The following values of the mean nearest-neighbour distance and effective electron mass refer to 15 crystals of space group R-3 that contain oxygen and were obtained from r2SCAN calculations performed with VASP 6.6.1. Unlike the other columns, the mean atomic mass is obtained from the formula alone and not from the calculations.

| crystal | mean nearest-neighbour distance (Å) | mean atomic mass (u) | electron mass (mₑ) |
|---|---|---|---|
| LiBiO3 | 2.092 | 52.78 | 0.4 |
| YScB2O6 | 1.545 | 25.15 | 1.7 |
| LaTaSn2O6 | 2.102 | 65.33 | 0.5 |
| ScInO3 | 2.084 | 41.55 | 0.4 |
| MgSnO3 | 2.040 | 38.20 | 0.3 |
| MnGeO3 | 1.919 | 35.11 | 0.3 |
| Ca3WO6 | 2.046 | 40.01 | 1.7 |
| La4Zr2SiO12 | 2.037 | 50.43 | 2.5 |
| LaSn2BiO6 | 2.177 | 68.13 | 0.8 |
| RbSn2Sb3O12 | 1.952 | 48.90 | 0.4 |
| La2MgGeO6 | 2.020 | 47.07 | 1.8 |
| CaSnO3 | 2.107 | 41.36 | 0.4 |
| TlSbO3 | 2.108 | 74.83 | 0.7 |
| KTaO3 | 2.080 | 53.61 | 2.8 |
| In2O3 | 2.124 | 55.53 | 0.2 |

The mean nearest-neighbour distance and the mean atomic mass tend to increase together: where the mean nearest-neighbour distance is larger, the mean atomic mass is mostly higher too. One departure from this pattern concerns Ca3WO6 and RbSn2Sb3O12. The mean nearest-neighbour distance of Ca3WO6 is larger (2.046 Å against 1.952 Å), while its mean atomic mass is lower (40.01 u against 48.90 u). With almost equal mean nearest-neighbour distance, namely 2.102 Å for LaTaSn2O6 and 2.107 Å for CaSnO3, the two crystals nevertheless show a clear difference in mean atomic mass: 65.33 u and 41.36 u.